This table gives the maximum zone-centre phonon frequency without LO shift and lattice parameter a for 9 crystals of space group R-3m that contain tellurium. The values come from calculations with PBE, done in CP2K 2026.2. The mean atomic mass is not a result of the calculations. It follows from the formula.

| crystal | max. phonon at Γ, no LO shift (cm⁻¹) | a (Å) | mean atomic mass (u) |
|---|---|---|---|
| AlAgTe2 | 259.99 | 4.0975 | 97.5 |
| HgPbTe2 | 98.50 | 4.5196 | 165.7 |
| Pb2TeSe | 117.37 | 4.5167 | 155.2 |
| AlInTe2 | 258.02 | 4.1735 | 99.3 |
| LiAlTe2 | 334.56 | 4.0511 | 72.3 |
| ScCuTe2 | 213.98 | 4.1296 | 90.9 |
| SnPbTe2 | 104.91 | 4.6007 | 145.3 |
| SrHgTe2 | 110.70 | 4.6141 | 135.9 |
| Pb2TeS | 159.76 | 4.4493 | 143.5 |

The table shows an inverse link. A larger lattice parameter a mostly comes with a lower maximum zone-centre phonon frequency without LO shift. SrHgTe2 and HgPbTe2 go against this tendency. The lattice parameter a of SrHgTe2 is larger, 4.6141 Å against 4.5196 Å. Yet its maximum zone-centre phonon frequency without LO shift is higher, 110.70 cm⁻¹ against 98.50 cm⁻¹. The mean lattice parameter a is 4.1074 Å for the 3 crystals that contain aluminium. It is 4.4717 Å for the remaining crystals. Of all crystals in the table, SrHgTe2 has the largest lattice parameter a, at 4.6141 Å. The smallest lattice parameter a belongs to LiAlTe2, at 4.0511 Å.